Mean nearest-neighbour distance, formation energy and density of crystals that contain aluminium from calculation

Calculations with MACE-MPA-0 in MACE supplied the mean nearest-neighbour distance, formation energy and density shown here for 10 crystals that contain aluminium. The mean atomic mass needs no calculation beyond the formula itself. Calculations like these say nothing about whether all the crystals can be made. Some of them exist only on paper.

```
crystal              mean nearest-neighbour distance (Å)  formation energy (eV/atom)  density (g/cm³)  mean atomic mass (u)
AlH3O3 (P2_12_12_1)                                 1.13                       -1.91              2.7                    11
BeAl2O4 (Pnma)                                      1.70                       -3.11              3.6                    18
Al4Ga4SiGe3O20 (P1)                                 1.79                       -2.41              4.1                    30
Al3InO6 (R-3)                                       1.91                       -2.73              4.9                    29
ZnAlGaO4 (R3m)                                      1.95                       -2.18              5.0                    32
YScAl2O6 (R32)                                      1.95                       -3.36              4.7                    28
Al2Ga2AsP2N (Cm)                                    2.14                       -0.50              3.9                    43
Al3Cu2 (P-3m1)                                      2.47                       -0.17              4.7                    42
TiAl2 (Cmcm)                                        2.72                       -0.37              3.5                    34
Al3Si (P6_3/mmc)                                    2.76                        0.11              2.9                    27
```

- Al3Si has the highest formation energy in the table, at 0.11 eV/atom, and YScAl2O6 the lowest, at -3.36 eV/atom.
- Formation energy and mean nearest-neighbour distance tend to rise together here: where the formation energy is higher, the mean nearest-neighbour distance is usually larger too.
- For AlH3O3 (formation energy -1.91 eV/atom, mean nearest-neighbour distance 1.13 Å) and YScAl2O6 (formation energy -3.36 eV/atom, mean nearest-neighbour distance 1.95 Å), the tendency fails: the higher formation energy belongs to AlH3O3, yet its mean nearest-neighbour distance is smaller.
- Crystals that contain oxygen, 6 in all, reach a mean formation energy of -2.62 eV/atom. The remaining ones come to -0.23 eV/atom.